The following table gives calculated values of elastic constant C33, maximum zone-centre phonon frequency without LO shift and minimum optical phonon frequency for 9 crystals that contain boron. The calculations were carried out in UPET at the PET-OMAD-S+D3(BJ) level.

```
crystal,structure,C33 (GPa),"max. phonon at Γ, no LO shift (cm⁻¹)",min. optical phonon at Γ (cm⁻¹)
GaInB2N4,P-42m,459.9,915.3,180.52
AlBAsN,R3m,334.1,869.8,149.90
Al4B3As6N,R3m,241.1,933.0,29.64
Al2BSbAs2,I-4m2,139.9,565.8,62.63
Al2BSb2As,I-4m2,117.3,519.2,69.03
YInB2N4,R3m,90.8,840.3,69.49
AlBAsN,P-6m2,39.6,949.6,-131.57
AlB5P6,P-6m2,36.7,961.1,-437.86
GaB5N6,P-62m,28.2,1475.7,-101.67
```

A general tendency emerges from the data, in that a higher minimum optical phonon frequency is usually found in crystals with a higher elastic constant C33. Not all crystals follow the trend, as Al4B3As6N and YInB2N4 show. The elastic constant C33 is higher for Al4B3As6N (241.1 GPa versus 90.8 GPa), but the minimum optical phonon frequency of Al4B3As6N, 29.64 cm⁻¹, is lower than that of YInB2N4, 69.49 cm⁻¹. The calculated elastic constant C33 reaches its largest value for GaInB2N4, namely 459.9 GPa, and its smallest for GaB5N6, namely 28.2 GPa. As recorded in the phonon table that follows, imaginary frequencies are written as negative values. Whenever one appears, the structure cannot be regarded as stable in its present form.